For 11 films with (11-20) faces, the table gives the ionisation energy, minimum direct gap and electron affinity as we calculate them with HSE06, using VASP 6.6.1. These calculations start from structures that we relax beforehand with PBE.

```
crystal            crystal structure             film  ionisation energy (eV)  minimum direct gap (eV)  electron affinity (eV)
AlP(11-20)                  wurtzite            3.9 Å                    6.49                     3.22                   3.470
Pb3TeSeS(11-20)                 P3m1            8.9 Å                    5.18                     1.83                   3.430
Si2Sn(11-20)                   P-3m1  4.1 Å, H-capped                    5.53                     2.69                   2.843
InBPN(11-20)                     R3m            8.5 Å                    5.22                     0.91                   4.316
ScAlN2(11-20)                   P3m1            6.7 Å                    5.05                     3.21                   1.841
In2PN(11-20)                    P3m1            7.8 Å                    5.65                     1.24                   4.439
HfAl2PbO6(11-20)               P-3m1            5.2 Å                    5.50                     3.12                   2.384
AlInAsP(11-20)                   R3m           12.4 Å                    5.50                     1.89                   3.805
CdHgS2(11-20)                    R3m            8.4 Å                    6.41                     2.00                   4.412
InSb(11-20)                 wurtzite           11.7 Å                    5.05                     1.22                   3.846
Ga2In2AsP3(11-20)                R3m            6.1 Å                    5.61                     1.34                   4.459
```

The minimum direct gap ranges from 0.91 eV for InBPN(11-20) to 3.22 eV for AlP(11-20). The minimum direct gap tends to fall as the electron affinity rises: where the electron affinity is larger, the minimum direct gap is mostly smaller. Ga2In2AsP3(11-20) and InBPN(11-20) go against this tendency: Ga2In2AsP3(11-20) has the larger electron affinity (4.459 eV against 4.316 eV), yet its minimum direct gap is larger, 1.34 eV against 0.91 eV. With almost equal electron affinity, 3.470 eV for AlP(11-20) and 3.430 eV for Pb3TeSeS(11-20), the two crystals still differ clearly in minimum direct gap (3.22 eV and 1.83 eV). Averaged over the 5 crystals that contain indium, the minimum direct gap is 1.32 eV, against 2.68 eV for the remaining crystals.